**The birefringence and mean nearest-neighbour distance of some crystals that contain aluminium**

We calculated the birefringence and mean nearest-neighbour distance of 13 crystals that contain aluminium with PBE. The calculations were run in VASP. The results are in the table.

| crystal | structure | birefringence, extraordinary less ordinary index | mean nearest-neighbour distance (Å) |
|---|---|---|---|
| Al3Ga2InN6 | P31m | 0.047 | 1.94 |
| LaAl2BiO6 | R32 | 0.028 | 2.03 |
| Ga3AlN4 | P-43m | 0.000 | 1.93 |
| ScAl3N4 | Pm-3m | 0.000 | 2.11 |
| Sc3AlN4 | P-43m | 0.000 | 2.01 |
| Al3AsP2 | P3m1 | -0.002 | 2.40 |
| MgAl2O4 | R3m | -0.007 | 1.88 |
| LuAl2BiO6 | R3 | -0.017 | 1.99 |
| ScAl2BiO6 | R3 | -0.024 | 1.97 |
| Al2CdS4 | I-4 | -0.030 | 2.32 |
| LaYAl2O6 | P-3m1 | -0.042 | 1.96 |
| LaLuAl2O6 | R3 | -0.046 | 1.99 |
| SrHfAl2O6 | P4/mmm | -0.179 | 1.99 |

For these crystals, the birefringence does not follow the mean nearest-neighbour distance in any clear way.